Below are 15 crystals with the half-Heusler structure with their maximum zone-centre phonon frequency without LO shift and lattice parameter a. The values were calculated with r2SCAN, using GPAW. Unlike the other columns, the mean atomic mass follows directly from the formula.

```json
[
  {"crystal": "MnAuSb", "max. phonon at Γ, no LO shift (cm⁻¹)": 141, "mean atomic mass (u)": 125, "a (Å)": 6.437},
  {"crystal": "LuAuSn", "max. phonon at Γ, no LO shift (cm⁻¹)": 142, "mean atomic mass (u)": 164, "a (Å)": 6.607},
  {"crystal": "MnPtSb", "max. phonon at Γ, no LO shift (cm⁻¹)": 177, "mean atomic mass (u)": 124, "a (Å)": 6.216},
  {"crystal": "YNiBi", "max. phonon at Γ, no LO shift (cm⁻¹)": 181, "mean atomic mass (u)": 119, "a (Å)": 6.447},
  {"crystal": "LiAgSe", "max. phonon at Γ, no LO shift (cm⁻¹)": 216, "mean atomic mass (u)": 65, "a (Å)": 6.194},
  {"crystal": "ZrCoBi", "max. phonon at Γ, no LO shift (cm⁻¹)": 219, "mean atomic mass (u)": 120, "a (Å)": 6.183},
  {"crystal": "HfCoBi", "max. phonon at Γ, no LO shift (cm⁻¹)": 220, "mean atomic mass (u)": 149, "a (Å)": 6.152},
  {"crystal": "AlGaAu", "max. phonon at Γ, no LO shift (cm⁻¹)": 233, "mean atomic mass (u)": 98, "a (Å)": 6.038},
  {"crystal": "TiCoBi", "max. phonon at Γ, no LO shift (cm⁻¹)": 242, "mean atomic mass (u)": 105, "a (Å)": 5.986},
  {"crystal": "AlGaCu", "max. phonon at Γ, no LO shift (cm⁻¹)": 267, "mean atomic mass (u)": 53, "a (Å)": 5.732},
  {"crystal": "AlCuRu", "max. phonon at Γ, no LO shift (cm⁻¹)": 283, "mean atomic mass (u)": 64, "a (Å)": 5.750},
  {"crystal": "NaZnP", "max. phonon at Γ, no LO shift (cm⁻¹)": 302, "mean atomic mass (u)": 40, "a (Å)": 6.078},
  {"crystal": "LiMgCd", "max. phonon at Γ, no LO shift (cm⁻¹)": 362, "mean atomic mass (u)": 48, "a (Å)": 6.456},
  {"crystal": "LiMgHg", "max. phonon at Γ, no LO shift (cm⁻¹)": 372, "mean atomic mass (u)": 77, "a (Å)": 6.344},
  {"crystal": "LiMgSb", "max. phonon at Γ, no LO shift (cm⁻¹)": 403, "mean atomic mass (u)": 51, "a (Å)": 6.338}
]
```

LiMgSb has the highest maximum zone-centre phonon frequency without LO shift in the table (403 cm⁻¹). The lowest maximum zone-centre phonon frequency without LO shift belongs to MnAuSb (141 cm⁻¹). In most cases, the crystal with the higher maximum zone-centre phonon frequency without LO shift has the lower mean atomic mass. An exception is HfCoBi: its maximum zone-centre phonon frequency without LO shift is higher than that of YNiBi (220 cm⁻¹ against 181 cm⁻¹), yet its mean atomic mass is higher (149 u against 119 u). The same kind of exception occurs for TiCoBi and LiAgSe. Although TiCoBi has the higher maximum zone-centre phonon frequency without LO shift of the two (242 cm⁻¹ against 216 cm⁻¹), its mean atomic mass is higher: 105 u against 65 u. Along TiCoBi 242 cm⁻¹, ZrCoBi 219 cm⁻¹, HfCoBi 220 cm⁻¹, where only one element moves down a group, the maximum zone-centre phonon frequency without LO shift does not change in one direction. Close in maximum zone-centre phonon frequency without LO shift (216 cm⁻¹ for LiAgSe, 220 cm⁻¹ for HfCoBi), the two differ clearly in mean atomic mass: 65 u and 149 u. The 3 crystals that contain magnesium have a mean maximum zone-centre phonon frequency without LO shift of 379 cm⁻¹. For the others the mean is 219 cm⁻¹.